**Films that contain cadmium: mean nearest-neighbour distance, minimum direct gap and electron affinity**

We calculated the mean nearest-neighbour distance, minimum direct gap and electron affinity of 9 films that contain cadmium with PBE, using Quantum ESPRESSO 7.5, and collected the results in the table below.

| crystal | crystal structure | film | mean nearest-neighbour distance (Å) | minimum direct gap (eV) | electron affinity (eV) |
|---|---|---|---|---|---|
| Zn2CdO3(100) | C2 | 10.2 Å | 1.992 | 0.74 | 4.9 |
| CdHgS2(100) | Pmn2_1 | 8.5 Å | 2.511 | 1.32 | 4.6 |
| Cd2TeSe(110) | – | 9 Å, Se at the surface | 2.693 | 1.11 | 4.3 |
| Cd4HgTe5(100) | Imm2 | 9.4 Å | 2.819 | 1.16 | 4.1 |
| Zn4CdS5(100) | I-4m2 | 7.8 Å | 2.325 | 2.04 | 3.9 |
| CdS(10-10) | wurtzite | 3.6 Å | 2.478 | 1.95 | 3.8 |
| CdTe(110) | zinc blende | 4.7 Å | 2.789 | 1.92 | 3.5 |
| Cd4Te3Se(010) | Cm | 4.6 Å | 2.702 | 2.14 | 3.5 |
| MgZnCdTe3(11-20) | P3m1 | 4.5 Å | 2.681 | 2.32 | 3.3 |

Crystals with a larger electron affinity tend to have a smaller minimum direct gap. Zn4CdS5(100) and CdTe(110) are an exception. Zn4CdS5(100) has a larger electron affinity than CdTe(110) (3.9 eV and 3.5 eV), but a larger minimum direct gap (2.04 eV and 1.92 eV).

Of all entries, Zn2CdO3(100) has the largest electron affinity (4.9 eV) and MgZnCdTe3(11-20) the smallest electron affinity (3.3 eV). Averaged over the 5 crystals that contain tellurium, the electron affinity is 3.7 eV. For the others it is 4.3 eV.